Below are 10 point defects in crystals that contain tellurium. For each, outward shift of the neighbours, defect formation energy, gap between filled and empty levels and maximum shift of a host atom were computed with PBEsol in VASP.

```
crystal     crystal structure                                                                        defect  mean outward shift of neighbours (Å)  defect formation energy (eV)  gap between filled and empty levels (eV)  max. shift of a host atom (Å)
Sn3TeSe2                P-3m1                                           Sn-on-Te antisite, cell of 24 atoms                                  −0.1                         1.383                                      0.00                            0.1
Mg2ZnCdTe4                 Cm                                           Cd-on-Zn antisite, cell of 32 atoms                                   0.1                        −0.021                                      1.32                            0.2
NaSbTeSe                  R3m                                           Se-on-Sb antisite, cell of 28 atoms                                   0.1                         1.700                                      0.00                            0.2
Mg3TeSe2                P-3m1                                           Se-on-Te antisite, cell of 54 atoms                                  −0.1                        −0.941                                      0.57                            0.1
Cd3TeSeS                 P3m1  Te-on-S antisite, −1.5% biaxial strain in the (0001) plane, cell of 24 atoms                                   0.2                         0.561                                      0.04                            0.3
Hg6Te3Se2S               P3m1                              S-on-Se antisite (site 2 of 2), cell of 36 atoms                                  −0.1                         0.143                                      0.00                            0.1
Mg2TeSe                Pmn2_1                          Mg vacancy (next to 1 Se and 3 Te), cell of 31 atoms                                  −0.4                         3.884                                      0.58                            0.8
CdHg5Te6                 P31m                                    Hg vacancy (site 1 of 2), cell of 35 atoms                                  −0.3                         1.527                                      0.00                            0.3
Be4TeSe3                P-43m                                                  Se vacancy, cell of 31 atoms                                  −0.2                         4.814                                      1.59                            0.2
Zn2TeSe                   R3m                          Zn vacancy (next to 3 Se and 1 Te), cell of 27 atoms                                  −0.1                         2.355                                      0.00                            0.3
```

Across these rows, gap between filled and empty levels and maximum shift of a host atom vary without a clear pattern. In gap between filled and empty levels, the Se-on-Te antisite in Mg3TeSe2 and the Mg vacancy in Mg2TeSe are close, at 0.57 eV and 0.58 eV. In maximum shift of a host atom they are far apart, at 0.1 Å and 0.8 Å. The mean gap between filled and empty levels is 0.82 eV for the 3 crystals that contain magnesium, and 0.23 eV for the rest.